Calculated distance to the site's neighbours and density of states near the Fermi level of point defects in crystals that contain aluminium

The table holds calculated distance to the site's neighbours and density of states near the Fermi level for 16 point defects in crystals that contain aluminium. The method was PBEsol, and the program was VASP.

| crystal | crystal structure | defect | mean distance to neighbours (Å) | DOS within 0.4 eV of the Fermi level (states/eV per atom) |
|---|---|---|---|---|
| Al5Ag2 | R-3m | 20% Cd | 2.95 | 0.337 |
| TaAl3 | I4/mmm | Sc-doped, cell of 36 atoms | 2.84 | 0.229 |
| Nb2AlCu | Pmmm | 25% Zn, +1% biaxial strain in the (001) plane | 2.82 | 0.612 |
| LiAl | I4_1/amd | Mg-doped, −0.75% biaxial strain in the (001) plane, cell of 32 atoms | 2.79 | 0.222 |
| AlInSbAs | R3m | 25% Si | 2.76 | 0.446 |
| Al7Cu | C2/m | 14.3% Si, −3.6% biaxial strain in the (001) plane | 2.75 | 0.365 |
| TaAlCo2 | P4/mmm | 12.5% Cu | 2.67 | 0.691 |
| MgAl2Cu | Cmcm | 12.5% Au | 2.67 | 0.270 |
| Al2Pt | antifluorite | Ga-doped, cell of 24 atoms | 2.57 | 0.387 |
| Al5Rh2 | P6_3/mmc | Ir-doped, cell of 28 atoms | 2.53 | 0.177 |
| Al4CoNi3 | P4/mmm | Mn-doped, cell of 32 atoms | 2.44 | 0.504 |
| AlGaAsN | P3m1 | 25% S | 2.36 | 0.163 |
| Hf2Al4C5 | R-3m | 6.67% N | 2.32 | 0.129 |
| Zr4Al2CN | P-3m1 | O-doped, cell of 32 atoms | 2.28 | 0.382 |
| AlGa2AsN2 | P3m1 | 25% O | 2.13 | 0.176 |
| AlFe2B2 | Cmmm | 25% C | 1.65 | 0.489 |

Compare the distance to the site's neighbours with the density of states near the Fermi level. No clear pattern appears. The density of states near the Fermi level ranges from 0.129 states/eV per atom for Hf2Al4C5 with 6.67% N to 0.691 states/eV per atom for TaAlCo2 with 12.5% Cu. The distance to the site's neighbours of Hf2Al4C5 with 6.67% N is 2.32 Å, close to the 2.28 Å of O-doped Zr4Al2CN. The density of states near the Fermi level, however, is 0.129 states/eV per atom for Hf2Al4C5 with 6.67% N and 0.382 states/eV per atom for O-doped Zr4Al2CN.